# Crystals of space group I-4 that contain nitrogen: band gap and formation energy

The following table gives band gap and formation energy for 6 crystals of space group I-4 that contain nitrogen, as calculated by SIESTA 5.4.2 at the PBEsol level. The column for mean atomic mass is computed from the formula alone.

```
crystal,band gap (eV),mean atomic mass (u),formation energy (eV/atom)
NaH2N,1.935,10,-0.51
KH2N,1.903,14,-0.51
LiH2N,3.175,6,-0.66
Si5SnN8,3.299,27,-1.02
ZrSi5N8,3.215,25,-1.28
HfSi5N8,3.298,31,-1.31
```

LiH2N and ZrSi5N8 have nearly the same band gap (3.175 eV and 3.215 eV) but clearly different formation energy (−0.66 eV/atom and −1.28 eV/atom). In most cases, the larger the band gap, the lower the formation energy. Si5SnN8 departs from the tendency relative to ZrSi5N8: band gap 3.299 eV against 3.215 eV, formation energy −1.02 eV/atom against −1.28 eV/atom. Its formation energy is thus higher although its band gap is larger. Crystals that contain silicon (3 entries) have a mean formation energy of −1.20 eV/atom, the others one of −0.56 eV/atom.